Results for films with (10-10) faces: density of states near the Fermi level, work function and surface energy

For 11 films with (10-10) faces, density of states near the Fermi level, work function and surface energy were calculated with PBE using VASP. The results are given below.

```
crystal          crystal structure    film  DOS within 0.2 eV of the Fermi level (states/eV per atom)  work function (eV)  surface energy (J/m²)
RuMoP(10-10)                 P-62m  10.5 Å                                                      0.947                 4.1                    2.5
TlSe(10-10)               P6_3/mmc  17.9 Å                                                      0.487                 4.8                    0.1
CaGa2(10-10)              P6_3/mmc   7.8 Å                                                      0.743                 4.4                    1.2
PtSn3Te8(10-10)              P-3m1   7.4 Å                                                      0.377                 4.8                    0.2
Mg5Ge(10-10)                   R32   4.7 Å                                                      0.546                 3.7                    0.7
Ti2O(10-10)              CdI2 type  12.9 Å                                                      1.049                 3.6                    2.6
Cu5W(10-10)                 P6_322  11.7 Å                                                      0.843                 4.2                    2.0
TaW2N3(10-10)                P-62c  13.0 Å                                                      0.512                 4.3                    2.1
Ti(10-10)                   P6/mmm  10.6 Å                                                      1.326                 3.5                    2.4
NiPdSi(10-10)                P-62m  21.3 Å                                                      0.295                 4.7                    1.7
Pd(10-10)                      hcp   9.6 Å                                                      1.777                 5.2                    1.3
```

Pd(10-10) has the largest work function, at 5.2 eV. Ti(10-10) has the smallest, at 3.5 eV. The data show a tendency for surface energy to decrease as work function increases: entries with a larger work function mostly have a lower surface energy. TaW2N3(10-10) and Mg5Ge(10-10) do not follow this tendency. TaW2N3(10-10) has the larger work function (4.3 eV against 3.7 eV), but its surface energy is higher (2.1 J/m² against 0.7 J/m²).